# Computed mean nearest-neighbour distance and density: crystals that contain lutetium

CHGNet 0.3.0 calculations in the chgnet package give the mean nearest-neighbour distance and density shown below for 11 crystals that contain lutetium. Mean atomic masses come directly from the formulas, not from the calculations.

\begin{tabular}{lrrrr}
\hline
crystal & structure & mean nearest-neighbour distance (Å) & mean atomic mass (u) & density (g/cm³) \\
\hline
LuPtBi & half-Heusler & 2.89 & 193.01 & 12.91 \\
LuPtSb & half-Heusler & 2.83 & 163.94 & 11.72 \\
LuFeO3 & P6\_3cm & 2.02 & 55.76 & 7.53 \\
Lu2C & R-3m & 2.41 & 120.65 & 9.46 \\
Lu2ScAlO6 & I4/m & 1.98 & 51.79 & 7.76 \\
LuNbPb2O6 & P4/mmm & 2.20 & 77.83 & 8.81 \\
LuNi2B2C & I4/mmm & 1.84 & 54.33 & 8.64 \\
NaLuTi2O6 & Amm2 & 1.95 & 38.97 & 5.38 \\
LaLu2BiO6 & Pm & 2.23 & 79.38 & 8.95 \\
LuTaO4 & P2/c & 1.98 & 69.99 & 9.20 \\
LuNi2Si2 & I4/mmm & 2.43 & 69.71 & 7.99 \\
\hline
\end{tabular}

The largest mean nearest-neighbour distance belongs to LuPtBi (2.89 Å), the smallest to LuNi2B2C (1.84 Å). Crystals whose mean nearest-neighbour distance is larger tend to have a higher mean atomic mass as well. One case against the tendency is LuNi2Si2 versus LuNbPb2O6: mean nearest-neighbour distance 2.43 Å against 2.20 Å, but mean atomic mass 69.71 u against 77.83 u, so the mean atomic mass of LuNi2Si2 is lower.